Listed here are 12 crystals that contain calcium together with their density and volume per atom. The values were computed with PET-OMat-S in UPET. The mean atomic mass in the table is not a result of the calculations. It follows directly from the chemical formula.

```
crystal             density (g/cm³)  mean atomic mass (u)  volume per atom (Å³)
CaMgSi2P4 (I-4)                 2.4                  30.6                 21.46
CaCO3 (Ama2)                    2.6                  20.0                 12.84
Ca5Ge3H (I4/mcm)                3.2                  46.6                 24.37
Ca3V2O8 (C2/m)                  3.3                  26.9                 13.70
Ca2LiPt (R3m)                   4.2                  70.5                 27.71
Ca2MnCuO6 (P4/mmm)              4.4                  29.5                 11.06
CaCr4CoO8 (F-43m)               4.4                  31.1                 11.61
Ca2MgHgI2N2 (Cmm2)              4.5                  73.4                 26.94
CaY2TeSe3 (Pm)                  4.5                  83.2                 30.43
Ca2WMoO8 (I-4)                  5.0                  40.7                 13.51
CaRh2P2 (I4/mmm)                6.5                  61.6                 15.84
CaHg (CsCl type)                7.3                 120.3                 27.47
```

The largest volume per atom in the table is that of CaY2TeSe3, at 30.43 Å³, and the smallest is that of Ca2MnCuO6, at 11.06 Å³. As a tendency, the crystals whose mean atomic mass is higher also show a larger volume per atom. One departure from this concerns CaCr4CoO8 and Ca3V2O8. Although the mean atomic mass of CaCr4CoO8 is higher, at 31.1 u against 26.9 u, its volume per atom is smaller, at 11.61 Å³ against 13.70 Å³. The 5 crystals that contain oxygen have a mean volume per atom of 12.54 Å³. The others have a mean of 24.89 Å³. Although CaMgSi2P4 and CaCr4CoO8 are close in mean atomic mass, at 30.6 u and 31.1 u, their volume per atom is 21.46 Å³ and 11.61 Å³ respectively.